Band gaps of crystals that contain tellurium

We calculated the band gaps of 6 crystals that contain tellurium with PBE+D3(BJ). The calculations were run in VASP 6.6.1. The results are in the table. The column with the mean atomic mass needs no calculation. The formula is enough to find it.

| crystal | structure | mean atomic mass (u) | band gap (eV) |
|---|---|---|---|
| PdPtTe2SeS | Pm | 111.29 | 0.0 |
| W2Te3Se | P3m1 | 138.24 | 0.6 |
| NbAsTe2Se2 | P-6m2 | 96.83 | 0.0 |
| VPTe2Se2 | P2/m | 82.51 | 0.0 |
| ScBiTe3 | R3m | 127.35 | 0.5 |
| Bi4Te3Se3 | P2/m | 145.56 | 0.2 |

There is a trend in the table. Crystals with a larger band gap tend to have a higher mean atomic mass. W2Te3Se and Bi4Te3Se3 go against this trend. The band gap of W2Te3Se is larger (0.6 eV against 0.2 eV). But its mean atomic mass is lower (138.24 u against 145.56 u).